### The band gap and effective electron mass of crystals that contain silicon

We calculated the band gap and effective electron mass of 21 crystals that contain silicon. The method was LDA, and the program was Quantum ESPRESSO 7.5. The results fill the table below. The atom positions and cell shapes come from an earlier relaxation with PBE. The mean atomic mass is not a calculated result. It follows directly from each formula.

| crystal | band gap (eV) | mean atomic mass (u) | electron mass (mₑ) |
|---|---|---|---|
| SiCO4 (C222_1) | 6.100 | 17.3 | 0.57 |
| Si2CO6 (C222) | 5.676 | 18.2 | 0.55 |
| MgSiO3 (R3c) | 5.054 | 20.1 | 0.44 |
| Mg2TiSiO6 (R3) | 3.309 | 22.1 | 2.03 |
| ZrSi5N8 (R-3m) | 1.455 | 24.6 | 0.47 |
| TiSiC2 (P3m1) | 0.680 | 25.0 | 0.86 |
| Li2CdSiO4 (C222_1) | 2.737 | 27.3 | 0.48 |
| YScSi2O7 (C2) | 4.504 | 27.5 | 1.90 |
| Si3Ge3N8 (P-6) | 2.835 | 29.6 | 0.37 |
| Li4Cd2SiGeO8 (C2) | 2.490 | 30.1 | 0.44 |
| Si2SnO6 (C222) | 3.065 | 30.1 | 0.62 |
| SiGe3O8 (C2) | 3.480 | 31.2 | 0.51 |
| ScInSiGeO7 (P1) | 2.999 | 33.9 | 0.43 |
| ZrSiC2 (R3m) | 0.952 | 35.8 | 0.49 |
| HfSi2GeO8 (I-4m2) | 1.215 | 36.3 | 0.36 |
| HfSi2SnO8 (I-4m2) | 2.495 | 40.1 | 0.41 |
| ZrSi2GeSn2N8 (Pm) | 1.332 | 40.7 | 0.31 |
| ZrHfSiGeO8 (I-4) | 3.967 | 41.5 | 1.54 |
| Si2GePbN4O2 (P1) | 1.483 | 42.4 | 0.59 |
| HfSiC2 (P3m1) | 0.704 | 57.6 | 0.60 |
| TiPtSi (half-Heusler) | 0.859 | 90.3 | 0.52 |

The band gap and the effective electron mass vary here without a clear connection.

Not every crystal here may be possible to make. Calculations of this kind cannot settle that, and some of these crystals exist only on paper.